Crystals of three elements and their calculated density and volume per atom

Below are the density and volume per atom of 10 crystals of three elements. They were calculated with PET-OMAD-S. The program was UPET. The column for mean atomic mass needs no calculation. It is taken from the chemical formula.

```
crystal	density (g/cm³)	volume per atom (Å³)	mean atomic mass (u)
Li8TiO6 (R-3)	2.702	8.168	13.3
Ag2SnBr6 (Fm-3m)	5.267	28.512	90.4
LiMg2Hg (Heusler)	5.648	18.826	64.0
Zr2SN2 (P-3m1)	5.671	14.202	48.5
AlTlSb2 (P-4m2)	6.050	32.588	118.7
HfNiSi4 (R-3m)	6.341	15.255	58.3
NbRhSi (half-Heusler)	7.458	16.617	74.6
SrPd2Sb2 (I4/mmm)	7.795	23.175	108.8
Pb6SeS5 (C2/m)	7.836	26.181	123.5
Pt2SiGe (Pmn2_1)	13.150	15.496	122.7
```

No crystal in the table has a volume per atom above that of AlTlSb2, which is 32.588 Å³. None has a volume per atom below that of Li8TiO6, which is 8.168 Å³. As a rule, a higher mean atomic mass goes with a larger volume per atom in this table. Pt2SiGe and Ag2SnBr6 go against this tendency. The mean atomic mass of Pt2SiGe is higher, at 122.7 u against 90.4 u. Yet its volume per atom is smaller, at 15.496 Å³ against 28.512 Å³. The mean atomic mass is almost equal for Pb6SeS5 (123.5 u) and Pt2SiGe (122.7 u). The volume per atom is not. It is 26.181 Å³ for Pb6SeS5 and 15.496 Å³ for Pt2SiGe.